### Table of density of states near the Fermi level, change in volume per atom and distance to the site's neighbours for point defects in crystals that contain silicon

The table lists density of states near the Fermi level, change in volume per atom and distance to the site's neighbours for 9 point defects in crystals that contain silicon, calculated at the PBE level with CP2K 2026.2.

```
crystal	crystal structure	defect	DOS within 0.4 eV of the Fermi level (states/eV per atom)	change in volume (%)	mean distance to neighbours (Å)
Si4Ge3C	Amm2	S-doped, cell of 32 atoms	0.1	3.477	2.70
Si3Pb	R3m	8.33% As	0.2	1.216	2.66
CoNi4Si10	I4/mmm	5% As	0.3	1.436	2.61
TiCoSi	P-62m	11.1% As	0.8	0.498	2.53
Si2Ge5Sn	P3m1	Ga-doped, cell of 32 atoms	0.1	-1.780	2.44
Ti3Mo3Si2C4	P3m1	11.1% Hf	0.5	1.142	2.22
TaSiC2	P3m1	12.5% N, +4.5% biaxial strain in the (0001) plane	0.3	-1.616	2.05
Si5C	Imm2	20% B	0.1	0.748	2.04
TiTaSi2C4	P3m1	25% P	0.4	-0.817	1.90
```

The mean density of states near the Fermi level is 0.6 states/eV per atom for the 3 crystals that contain titanium and 0.2 states/eV per atom for all others. No clear link between density of states near the Fermi level and distance to the site's neighbours appears among these crystals.